The table lists the elastic constant C44, lattice parameter c and elastic constant C11 of 6 crystals with the rutile structure that contain oxygen, calculated with SevenNet-0 in SevenNet.

| crystal | C44 (GPa) | c (Å) | C11 (GPa) |
|---|---|---|---|
| SiO2 | 214.9 | 2.6945 | 443.53 |
| GeO2 | 117.2 | 2.9089 | 256.74 |
| NbO2 | 59.5 | 2.9093 | 294.83 |
| IrO2 | 59.0 | 3.1853 | 266.89 |
| HfO2 | 91.0 | 3.2285 | 245.74 |
| SnO2 | 74.3 | 3.2420 | 206.81 |

The highest elastic constant C11 in the table belongs to SiO2 (443.53 GPa), the lowest elastic constant C11 to SnO2 (206.81 GPa). Lattice parameter c and elastic constant C11 are negatively correlated in this set: crystals whose lattice parameter c is larger mostly have a lower elastic constant C11. Compared with GeO2, NbO2 combines a larger lattice parameter c (2.9093 Å versus 2.9089 Å) with a higher elastic constant C11 (294.83 GPa versus 256.74 GPa), contrary to the tendency stated above. Down the group, the elastic constant C11 falls at each step: SiO2 443.53 GPa, GeO2 256.74 GPa, SnO2 206.81 GPa.